Crystals with the wurtzite structure: mean nearest-neighbour distance and lattice parameter c

The table below lists the mean nearest-neighbour distance and lattice parameter c of 9 crystals with the wurtzite structure, all calculated with PBEsol in Quantum ESPRESSO.

```
crystal  mean nearest-neighbour distance (Å)  c (Å)
CuF                                     1.90   6.77
BP                                      1.95   5.27
WC                                      1.97   5.98
CuCl                                    2.27   6.18
PtS                                     2.30   7.00
CuBr                                    2.41   6.49
CuI                                     2.56   6.89
CdSe                                    2.64   7.03
HgTe                                    2.83   7.56
```

There is a general tendency for the lattice parameter c to be larger where the mean nearest-neighbour distance is larger. WC and CuF are a case where the tendency fails, since WC has the larger mean nearest-neighbour distance (1.97 Å compared with 1.90 Å) but a lattice parameter c that is smaller (5.98 Å compared with 6.77 Å).

Going down the group in the series CuF 1.90 Å, CuCl 2.27 Å, CuBr 2.41 Å, CuI 2.56 Å, the mean nearest-neighbour distance goes up at every step. Looking at the mean nearest-neighbour distance, the two ends of the range are HgTe at 2.83 Å and CuF at 1.90 Å.